**Worked example: the density of states near the Fermi level, distance to the site's neighbours and change in volume per atom of nitrogen-doped crystals**

The table below lists the density of states near the Fermi level, distance to the site's neighbours and change in volume per atom of 7 nitrogen-doped crystals. All values were calculated with PBE in VASP.

```
crystal,crystal structure,defect,DOS within 0.4 eV of the Fermi level (states/eV per atom),mean distance to neighbours (Å),change in volume (%)
Zr2SnC,P6_3/mmc,"N-doped, cell of 32 atoms",0.407,2.31,-0.602
TiTa2C3,C2/m,"N-doped, −0.75% biaxial strain in the (11-20) plane, cell of 24 atoms",0.322,2.26,-0.072
TiAl3C3,P6_3/mmc,"N-doped, cell of 42 atoms",0.233,1.93,-0.071
NbAlWC,P-6m2,"N-doped, cell of 32 atoms",0.486,2.17,-0.318
Si5Ge2SnC4,P3m1,"N-doped, cell of 36 atoms",0.194,2.04,0.280
TaSiC2,R3m,"N-doped, cell of 28 atoms",0.360,1.99,-0.787
TiO,Pm-3m,"N-doped, cell of 24 atoms",0.681,1.99,0.331
```

In this table, density of states near the Fermi level and distance to the site's neighbours show no clear relation to each other. The density of states near the Fermi level ranges from 0.194 states/eV per atom for N-doped Si5Ge2SnC4 to 0.681 states/eV per atom for N-doped TiO.